**Calculated maximum atomic spin moments for crystals that contain sodium**

For 15 crystals that contain sodium, the table gives the maximum atomic spin moments as calculated with PBE+U using VASP 6.6.1. Unlike the other columns, the mean atomic mass follows directly from the formula.

| crystal | structure | max. spin moment of an atom (μB) | mean atomic mass (u) |
|---|---|---|---|
| Na2CoMo2O8 | P-1 | 2.72 | 33 |
| Na4FeAuO5 | Cmcm | 4.20 | 39 |
| Na8Li6Fe2O9 | P1 | 3.67 | 19 |
| NaTiVO4 | Pnma | 1.87 | 27 |
| NaTi2NiO6 | C222 | 2.13 | 27 |
| Na8V2Cu3O10 | Cm | 1.79 | 28 |
| Na2MnSnO4 | Pmn2_1 | 4.57 | 35 |
| Na2MnRhF7 | Imma | 4.64 | 31 |
| CsNaCoO2 | Cccm | 2.60 | 49 |
| Na6Fe2O5 | P4_2/mnm | 3.65 | 25 |
| Na2Mn3RuO8 | P6_3mc | 4.05 | 31 |
| Na2Ni2Si2O7 | Ama2 | 1.81 | 26 |
| Na3V2NiO6 | P-1 | 1.77 | 27 |
| Na2Mn2Sb2O7 | P-3m1 | 4.00 | 39 |
| Na14Mn2O9 | P-3 | 4.51 | 23 |

- Across these crystals, the maximum atomic spin moment gives no clear guide to the mean atomic mass.
- At 4.64 μB, the maximum atomic spin moment of Na2MnRhF7 is the largest in the table. That of Na3V2NiO6, at 1.77 μB, is the smallest.
- A mean maximum atomic spin moment of 1.81 μB holds for the 3 crystals that contain vanadium, and one of 3.55 μB for the others.